The table lists the band gaps of 15 crystals of space group Pnma that contain oxygen, calculated with LDA in CP2K. All crystal structures used here come from an earlier relaxation with r2SCAN. Mean atomic masses come from the chemical formulas, not from the calculations.

| crystal | mean atomic mass (u) | band gap (eV) |
|---|---|---|
| CaCO3 | 20.0 | 4.673 |
| NaMnPO4 | 24.7 | 2.072 |
| K2PO3F | 25.2 | 4.420 |
| TiO2 | 26.6 | 2.935 |
| CaTiO3 | 27.2 | 2.311 |
| Sc2O3 | 27.6 | 2.262 |
| ScGaO3 | 32.5 | 4.239 |
| K2ZrO3 | 36.2 | 3.625 |
| MnSeO3 | 36.4 | 1.224 |
| CsClO3 | 43.3 | 5.559 |
| Y2O3 | 45.2 | 2.605 |
| La2TiO5 | 50.7 | 3.311 |
| LaYO3 | 55.2 | 4.690 |
| BiBrO | 101.6 | 2.505 |
| BiIO | 117.3 | 1.709 |

In this set, the band gap is largest for CsClO3 (5.559 eV) and smallest for MnSeO3 (1.224 eV). Here the band gap does not follow the mean atomic mass in any obvious way. Compare K2ZrO3 and MnSeO3. Their mean atomic masses are close, 36.2 u and 36.4 u, yet their band gaps are 3.625 eV and 1.224 eV.